### Formation energies of crystals that contain gallium: calculated values

This exercise uses calculated data for 15 crystals that contain gallium. The table gives formation energies, obtained with PBEsol in Quantum ESPRESSO. The calculations do not produce the mean atomic mass. That value is fixed by the composition of each crystal.

| crystal | mean atomic mass (u) | formation energy (eV/atom) |
|---|---|---|
| Al3GaPb2O8 (P1) | 50 | −2.2965 |
| YSc4GaN6 (P4mm) | 35 | −1.6693 |
| YSc2GaN4 (Cm) | 38 | −1.4903 |
| LiGa2AgO4 (P3m1) | 40 | −1.4216 |
| Sc6AlGa2InN10 (Amm2) | 35 | −1.3297 |
| YSc3GaInN6 (Cm) | 41 | −1.2979 |
| Al2GaN3 (Cmc2_1) | 28 | −1.2198 |
| Al3Ga2AsP4 (Cm) | 42 | −0.4756 |
| Zr2GaBi (Amm2) | 115 | −0.4195 |
| Al6GaAs7 (I-4m2) | 54 | −0.4178 |
| GaBAsN (R3m) | 42 | −0.3262 |
| AlGa7SbAs5P2 (Pm) | 67 | −0.3024 |
| Al2Ga5Sb4As3 (R3m) | 80 | −0.1908 |
| Ga2In2AsN3 (Fmm2) | 61 | −0.1078 |
| AlGaIn4Sb6 (Pm) | 107 | −0.0771 |

There is a general trend between the mean atomic mass and the formation energy. It is not strict, but a higher mean atomic mass mostly means a higher formation energy. Al3GaPb2O8 and Al2GaN3 run against this tendency. Although Al3GaPb2O8 has the higher mean atomic mass (50 u, compared with 28 u for Al2GaN3), its formation energy of −2.2965 eV/atom is lower than the −1.2198 eV/atom of Al2GaN3. The formation energy ranges from −2.2965 eV/atom for Al3GaPb2O8 to −0.0771 eV/atom for AlGaIn4Sb6. So AlGaIn4Sb6 has the highest value, and Al3GaPb2O8 has the lowest. We now average the formation energy over two groups. For the 6 crystals that contain arsenic, the mean is −0.3034 eV/atom. For all others it is −1.2469 eV/atom.